Here you find 9 single layers with their mean nearest-neighbour distance and minimum direct gap, all calculated with r2SCAN+D3(BJ) using VASP 6.6.1.

| crystal | mean nearest-neighbour distance (Å) | minimum direct gap (eV) |
|---|---|---|
| BN | 1.444 | 5.434 |
| BP | 1.846 | 1.096 |
| BAs | 1.943 | 0.982 |
| SnF4 | 1.950 | 5.106 |
| GeAs | 2.439 | 1.896 |
| Ga5InSe6 | 2.464 | 2.474 |
| CdSnS2 | 2.540 | 1.073 |
| CdPbTe2 | 2.881 | 1.244 |
| BiSbTe2S | 2.925 | 1.391 |

In this table, minimum direct gap and mean nearest-neighbour distance are not related in any clear way. No crystal in the table has a minimum direct gap above that of BN (5.434 eV) or below that of BAs (0.982 eV).